Results for crystals that contain zirconium: density, formation energy, Poisson's ratio and shear modulus

For each of 10 crystals that contain zirconium, the workflow calculated the density, formation energy, Poisson's ratio and shear modulus with PBEsol, using the unnamed plane-wave code. The results are collected in the following table.

| crystal | density (g/cm³) | formation energy (eV/atom) | Poisson's ratio | shear modulus (GPa) |
|---|---|---|---|---|
| ZrVF6 (Fm-3m) | 3.23 | −3.26 | 0.32 | 37 |
| ZrNbF6 (Fm-3m) | 3.50 | −2.95 | 0.37 | 28 |
| ZrZnCu2Se4 (I-4) | 5.54 | −0.59 | 0.41 | 13 |
| ZrTiSi2Ge2 (F222) | 5.95 | −0.58 | 0.20 | 100 |
| Zr5TiO6 (P-6) | 6.83 | −2.76 | 0.26 | 123 |
| ZrTi3Ni4Ge4 (P-43m) | 6.98 | −0.76 | 0.26 | 89 |
| ZrTaCo4Si4 (Cmmm) | 8.08 | −0.73 | 0.27 | 119 |
| ZrAg (R-3m) | 8.61 | 0.06 | 0.40 | 22 |
| ZrHf2TaN4 (I-4m2) | 12.66 | −1.68 | 0.27 | 164 |
| ZrTiRe4 (P6_3mc) | 14.82 | −0.26 | 0.38 | 72 |

As a broad tendency, the crystals with a higher shear modulus are the ones with a lower Poisson's ratio, though not in every case. Not every pair fits the tendency. The shear modulus of ZrHf2TaN4 (164 GPa) is higher than that of ZrTiSi2Ge2 (100 GPa), but the Poisson's ratio of ZrHf2TaN4, 0.27, is higher than the 0.20 found for ZrTiSi2Ge2. Likewise, ZrTaCo4Si4 has a higher shear modulus than ZrTi3Ni4Ge4 (119 GPa against 89 GPa), and still the Poisson's ratio of ZrTaCo4Si4 is higher, with 0.27 compared with 0.26. Of the crystals in the table, ZrHf2TaN4 has the highest shear modulus, at 164 GPa, and ZrZnCu2Se4 the lowest shear modulus, at 13 GPa.